The table below lists maximum atomic spin moment and gap between filled and empty levels for 6 point defects in crystals that contain fluorine, calculated with PBEsol in GPAW. The calculations used structures previously relaxed with r2SCAN.

```
crystal	crystal structure	defect	max. spin moment of an atom (μB)	gap between filled and empty levels (eV)
NaZr2CoF11	C2/m	9.09% O	3.1	0.00
ZrZnF6	Fm-3m	16.7% O	0.5	0.00
ZnF2	rutile	Au-doped, cell of 24 atoms	0.6	0.35
HfSF2	P4/mmm	F vacancy, cell of 31 atoms	0.2	0.38
GaF3	R-3c	Hg-doped, cell of 32 atoms	0.3	0.00
MnF2	P4_2/mnm	Cr-doped, cell of 24 atoms	4.4	0.56
```

No clear link between gap between filled and empty levels and maximum atomic spin moment appears in these data. Of all entries, Cr-doped MnF2 shows the largest maximum atomic spin moment and the F vacancy in HfSF2 the smallest: 4.4 μB against 0.2 μB.